## Crystals that contain zinc compared by density of states near the Fermi level and Drude plasma energy

Each row of the table is one of 12 crystals that contain zinc, and the columns give the density of states near the Fermi level and Drude plasma energy. These values were obtained by calculation with r2SCAN in the unnamed code.

| crystal | structure | DOS within 0.2 eV of the Fermi level (states/eV per atom) | Drude plasma energy (eV) |
|---|---|---|---|
| Sc3ZnO | Pm-3m | 0.423 | 3.0 |
| Y3Zn2Ag | P4/mmm | 0.771 | 3.7 |
| Y3Zn2Au | P4/mmm | 0.686 | 3.8 |
| Ca3ZnO | Pm-3m | 0.555 | 4.0 |
| Zn2InN | R-3m | 0.233 | 4.9 |
| Na2Zn | I4/mcm | 0.348 | 5.0 |
| Zn3Pt | P-6m2 | 0.344 | 7.1 |
| Zn3Ni | P4/mmm | 0.353 | 7.4 |
| ZnPd | P4/mmm | 0.209 | 7.4 |
| ZnIn2 | fluorite | 0.349 | 8.6 |
| ZnGa2 | fluorite | 0.318 | 9.2 |
| ZnCu | Pmma | 0.235 | 9.6 |

The highest density of states near the Fermi level belongs to Y3Zn2Ag (0.771 states/eV per atom), the lowest to ZnPd (0.209 states/eV per atom). In this table, Drude plasma energy and density of states near the Fermi level tend to pull against each other, with a higher Drude plasma energy in most cases pairing with a lower density of states near the Fermi level. Not every pair follows this rule. ZnIn2 has a higher Drude plasma energy than Zn2InN (8.6 eV against 4.9 eV), yet its density of states near the Fermi level is higher: 0.349 states/eV per atom against 0.233 states/eV per atom. ZnGa2 and ZnPd break the trend as well: ZnGa2 has the higher Drude plasma energy (9.2 eV against 7.4 eV), yet its density of states near the Fermi level of 0.318 states/eV per atom is higher than the 0.209 states/eV per atom of ZnPd.